# The work function and density of states near the Fermi level of films with (11-20) faces from calculation

Gathered in the table are 16 films with (11-20) faces, together with their work function and density of states near the Fermi level as calculated with SIESTA using AM05. The crystal structures used here had previously been relaxed with PBEsol.

```
crystal	crystal structure	film	work function (eV)	DOS within 0.2 eV of the Fermi level (states/eV per atom)
CoNiAs2(11-20)	–	7 Å, Co at the surface	4.9	0.60
SnGeSiC(11-20)	P3m1	5.6 Å	4.8	0.35
NiAs(11-20)	–	7 Å, Ni at the surface	4.8	0.61
FeNiAs2(11-20)	–	7 Å, Fe at the surface	4.7	0.77
CrAgTe2(11-20)	P-3m1	4.2 Å	4.7	0.50
Si3Ge2C(11-20)	P3m1	5.5 Å	4.7	0.41
NiPt(11-20)	WC type	6.7 Å	4.6	1.71
Ta2AsP(11-20)	P-6m2	5.0 Å	4.3	0.55
CoCu(11-20)	R-3m	6.2 Å	4.3	0.99
Ta3W2C5(11-20)	–	8 Å, W at the surface	4.1	0.58
ZnInNiBi(11-20)	P3m1	8.6 Å	4.0	0.60
GePb(11-20)	P3m1	7.8 Å	3.8	0.41
MnNiTe2(11-20)	R-3m	5.7 Å	3.8	0.54
AlWN2(11-20)	P3m1	4.5 Å	3.3	0.25
ZrNbN2(11-20)	P-6m2	6.1 Å	3.2	0.54
ZrWC2(11-20)	P-6m2	9.1 Å	2.9	0.59
```

No consistent connection between the work function and the density of states near the Fermi level emerges from these data.